The table below lists bulk modulus, shear modulus, volume per atom and formation energy for 16 crystals of space group Imm2 that contain oxygen. All values are calculated, using SevenNet-0 in SevenNet 0.13.0.

\begin{tabular}{lrrrr}
\hline
crystal & bulk modulus (GPa) & shear modulus (GPa) & volume per atom (Å³) & formation energy (eV/atom) \\
\hline
Sr2Ca2Bi2O & 28.31 & 12.8 & 30.2 & -1.5026 \\
Li4Ag4S3O & 35.74 & 8.3 & 20.7 & -0.7271 \\
Sr2Ca2Sb2O & 38.42 & 16.2 & 28.6 & -1.6034 \\
Sr2Ca2As2O & 42.52 & 19.1 & 25.6 & -1.6648 \\
Mg2Cu3O5 & 75.63 & 18.4 & 11.0 & -1.2955 \\
Zn4Cd3O7 & 114.22 & 28.9 & 14.2 & -1.2639 \\
Mg2Zn2CdO5 & 114.71 & 37.0 & 13.2 & -1.8439 \\
Mg2Cd2SiSnO8 & 129.86 & 38.0 & 12.1 & -1.9617 \\
SrRu2PbO6 & 150.20 & 35.4 & 12.6 & -1.3969 \\
MgSiO3 & 159.57 & 84.0 & 8.8 & -2.5958 \\
Mg2Zn2SiGeO8 & 171.72 & 80.4 & 10.2 & -2.1618 \\
ZrTi2NbO8 & 189.07 & 76.1 & 11.8 & -2.9718 \\
Zr2TaRuO8 & 192.16 & 61.7 & 12.5 & -2.6353 \\
TiRuGe2O8 & 199.32 & 89.3 & 10.3 & -1.7876 \\
Si3SnO8 & 230.88 & 129.7 & 9.1 & -2.2856 \\
Nb2CO & 253.74 & 85.3 & 11.5 & -0.9385 \\
\hline
\end{tabular}

Of all these crystals, Nb2CO has the highest bulk modulus and Sr2Ca2Bi2O the lowest. The values are 253.74 GPa and 28.31 GPa. Shear modulus and bulk modulus tend to go together. Where the shear modulus is higher, the bulk modulus is usually higher too. Compare MgSiO3 with Zr2TaRuO8. MgSiO3 has a higher shear modulus (84.0 GPa against 61.7 GPa). Its bulk modulus, though, is lower: 159.57 GPa against 192.16 GPa. In Sr2Ca2As2O 42.52 GPa, Sr2Ca2Sb2O 38.42 GPa, Sr2Ca2Bi2O 28.31 GPa, one element is replaced by the next one down its group. Each step lowers the bulk modulus. MgSiO3 and Nb2CO are close in shear modulus (84.0 GPa, 85.3 GPa) but not in bulk modulus (159.57 GPa, 253.74 GPa).

Calculations like these cannot show that every crystal here can be made. Some of them are only known on paper.